The table below lists the density of states near the Fermi level and work function of 12 films that contain titanium, calculated with r2SCAN in GPAW 26.7.0. All calculations start from structures relaxed beforehand with PBE.

```json
[
  {"crystal": "HfTiSi2(010)", "crystal structure": "P2_1/m", "film": "3.7 Å", "DOS within 0.2 eV of the Fermi level (states/eV per atom)": 0.6, "work function (eV)": 4.2},
  {"crystal": "TiAl(110)", "crystal structure": "P4/mmm", "film": "6.0 Å", "DOS within 0.2 eV of the Fermi level (states/eV per atom)": 1.1, "work function (eV)": 4.1},
  {"crystal": "TiVSi4(010)", "crystal structure": "P2/c", "film": "16.9 Å", "DOS within 0.2 eV of the Fermi level (states/eV per atom)": 0.6, "work function (eV)": 3.8},
  {"crystal": "TiGe2(001)", "crystal structure": "Fddd", "film": "11.0 Å", "DOS within 0.2 eV of the Fermi level (states/eV per atom)": 0.7, "work function (eV)": 4.2},
  {"crystal": "TiSi(100)", "crystal structure": "Pnma", "film": "16.3 Å", "DOS within 0.2 eV of the Fermi level (states/eV per atom)": 0.5, "work function (eV)": 2.9},
  {"crystal": "ZrTiSi2(010)", "crystal structure": "–", "film": "14 Å, Zr at the surface", "DOS within 0.2 eV of the Fermi level (states/eV per atom)": 0.5, "work function (eV)": 2.6},
  {"crystal": "TiTa2W3(100)", "crystal structure": "P2/m", "film": "5.6 Å", "DOS within 0.2 eV of the Fermi level (states/eV per atom)": 1.2, "work function (eV)": 3.8},
  {"crystal": "TiH2(101)", "crystal structure": "I4/mmm", "film": "5.1 Å", "DOS within 0.2 eV of the Fermi level (states/eV per atom)": 0.6, "work function (eV)": 4.1},
  {"crystal": "TiNb(0001)", "crystal structure": "–", "film": "9 Å, Nb at the surface", "DOS within 0.2 eV of the Fermi level (states/eV per atom)": 1.9, "work function (eV)": 4.8},
  {"crystal": "TiN(001)", "crystal structure": "rock salt", "film": "12.7 Å", "DOS within 0.2 eV of the Fermi level (states/eV per atom)": 0.4, "work function (eV)": 2.8},
  {"crystal": "ZrTiGe2(010)", "crystal structure": "Amm2", "film": "7.7 Å", "DOS within 0.2 eV of the Fermi level (states/eV per atom)": 0.7, "work function (eV)": 3.7},
  {"crystal": "Ti2AuPt(100)", "crystal structure": "–", "film": "9 Å, Au at the surface", "DOS within 0.2 eV of the Fermi level (states/eV per atom)": 1.1, "work function (eV)": 4.6}
]
```

The table shows a tendency for the density of states near the Fermi level to be higher in crystals whose work function is larger. The comparison of HfTiSi2(010) with TiTa2W3(100) departs from the trend: the work function is 4.2 eV for HfTiSi2(010) and 3.8 eV for TiTa2W3(100), but the density of states near the Fermi level is 0.6 states/eV per atom and 1.2 states/eV per atom, so HfTiSi2(010) has the lower value.